## Crystals of three elements compared by density and mean nearest-neighbour distance

Using PBEsol in VASP, density and mean nearest-neighbour distance were calculated for 12 crystals of three elements, and the table gives the results. Mean atomic masses are taken from the formula and are not results of the calculations.

```
crystal            mean atomic mass (u)  density (g/cm³)  mean nearest-neighbour distance (Å)
ZrNiGe (Pnma)                      74.2             8.08                               2.5052
Cs2CdCl4 (I4/mmm)                  74.3             3.76                               2.8325
V3InN4 (Pm-3m)                     40.5             6.90                               2.1354
Rb2CdI4 (I4/mmm)                  113.0             4.22                               3.1216
CaMnZn2 (P4/nmm)                   56.4             4.76                               2.7250
IrWO4 (P-42_1m)                    73.3            11.03                               1.9525
ZnCd7Te8 (P3m1)                   117.1             5.81                               2.7765
CoRh3Ru2 (P3m1)                    95.0            12.13                               2.5940
Si3SnO8 (Imm2)                     27.6             5.12                               1.7953
Ca2HgSn (I4/mmm)                   99.9             6.15                               3.2715
WMoO6 (Pmma)                       47.0             5.59                               1.8192
FePb3N3 (P6_3/m)                  102.8             9.31                               2.0713
```

Ca2HgSn shows the largest mean nearest-neighbour distance here (3.2715 Å), Si3SnO8 the smallest (1.7953 Å). The mean atomic mass and the mean nearest-neighbour distance tend to rise together: a crystal whose mean atomic mass is higher usually has a larger mean nearest-neighbour distance. FePb3N3 runs against this: its mean atomic mass is higher than that of CaMnZn2 (102.8 u against 56.4 u), yet its mean nearest-neighbour distance, 2.0713 Å, is smaller than the 2.7250 Å of CaMnZn2. The mean atomic mass hardly separates Cs2CdCl4 (74.3 u) from IrWO4 (73.3 u). Their mean nearest-neighbour distance, however, does: 2.8325 Å for Cs2CdCl4 and 1.9525 Å for IrWO4.